### Minimum direct gap, formation energy, effective electron mass and volume per atom for a set of crystals of three elements

We calculated the minimum direct gap, formation energy, effective electron mass and volume per atom for 13 crystals of three elements and collected the results in the table below. The method was PBEsol, and the program was VASP.

| crystal | structure | minimum direct gap (eV) | formation energy (eV/atom) | electron mass (mₑ) | volume per atom (Å³) |
|---|---|---|---|---|---|
| ZrHf3O8 | P-4m2 | 4.340 | −3.6167 | 0.92 | 10.866 |
| Cd2HgF6 | Immm | 1.845 | −1.9187 | 0.35 | 13.472 |
| CaZn3O4 | Amm2 | 1.191 | −1.7807 | 0.23 | 13.608 |
| Ca6HfO8 | Fm-3m | 4.076 | −3.2092 | 0.68 | 14.226 |
| CaMgC4 | Cmmm | 2.473 | 0.3038 | 0.46 | 14.832 |
| ScAuSi | half-Heusler | 1.612 | −0.7262 | 0.63 | 19.083 |
| CaGa2S4 | Cccm | 2.645 | −1.1462 | 0.47 | 21.343 |
| MgZn5Se6 | R3 | 1.418 | −0.7473 | 0.11 | 23.054 |
| Y2Br3N | Ibam | 2.848 | −1.9792 | 1.02 | 23.504 |
| RbAgS | P4/nmm | 0.619 | −0.6075 | 0.18 | 24.503 |
| In2BiSe4 | P4/nnc | 1.635 | −0.4490 | 0.28 | 29.582 |
| K2SnAs2 | Ibam | 1.074 | −0.3917 | 0.16 | 33.326 |
| K5CuSe3 | P-62m | 0.649 | −0.8337 | 0.24 | 34.744 |

- Next we compared the minimum direct gap with the effective electron mass. Crystals with a larger minimum direct gap mostly had a larger effective electron mass as well, though not in every case.
- Not all crystals followed this. Compared with K5CuSe3, MgZn5Se6 had a larger minimum direct gap, 1.418 eV against 0.649 eV, and still a smaller effective electron mass, 0.11 mₑ against 0.24 mₑ.
- We found a further exception when we compared Cd2HgF6 with ScAuSi. The minimum direct gap of Cd2HgF6 was larger, at 1.845 eV against 1.612 eV, while its effective electron mass was smaller, at 0.35 mₑ against 0.63 mₑ.